**Computed volume per atom and lattice parameter b of crystals of space group P2/m that contain platinum**

Below are volume per atom and lattice parameter b of 8 crystals of space group P2/m that contain platinum. They come from LDA calculations run in VASP.

```
crystal,volume per atom (Å³),b (Å)
PtSnSe4,21.75,3.8036
Fe3CoPt8,13.68,3.7898
FeNiPtIr,12.68,2.6541
Ni2Pt3Ru5,13.12,2.6472
Ni3CuPt2,11.90,2.6214
Fe5Ni2Pt3,12.08,2.6076
FeCoNiPt,11.65,2.6005
Co5Ni2Pt3,11.68,2.5845
```

The largest lattice parameter b belongs to PtSnSe4. The smallest belongs to Co5Ni2Pt3. As a tendency, a larger lattice parameter b goes with a larger volume per atom. One exception involves FeNiPtIr and Ni2Pt3Ru5. Of the two, FeNiPtIr has the larger lattice parameter b, 2.6541 Å to 2.6472 Å. Its volume per atom, at 12.68 Å³, is smaller than the 13.12 Å³ of Ni2Pt3Ru5. Calculations with LDA usually underestimate volumes slightly. As a result, they overestimate densities slightly.